**Calculated lattice parameter c and volume per atom of crystals of space group I4/mcm that contain germanium**

For 6 crystals of space group I4/mcm that contain germanium, the lattice parameter c and volume per atom were determined by calculation. The method was SevenNet-0 and the code was SevenNet 0.13.0.

| crystal | c (Å) | volume per atom (Å³) |
|---|---|---|
| FeGe2 | 8.3555 | 14.454 |
| Pd3Ge | 8.2641 | 15.401 |
| Ir3Ge | 8.0928 | 14.501 |
| Pt3Ge | 8.0829 | 15.721 |
| PdGe2 | 5.6974 | 17.267 |
| Hf2Ge | 5.2911 | 19.450 |

- The lattice parameter c and the volume per atom broadly move in opposite directions: where the former is larger, the latter is usually smaller.
- Comparing Pd3Ge with Ir3Ge illustrates a departure from the trend. With a lattice parameter c of 8.2641 Å against 8.0928 Å, Pd3Ge might be expected to follow the pattern, yet its volume per atom of 15.401 Å³ is larger than the 14.501 Å³ found for Ir3Ge.
- Values of the lattice parameter c range from 5.2911 Å for Hf2Ge to 8.3555 Å for FeGe2.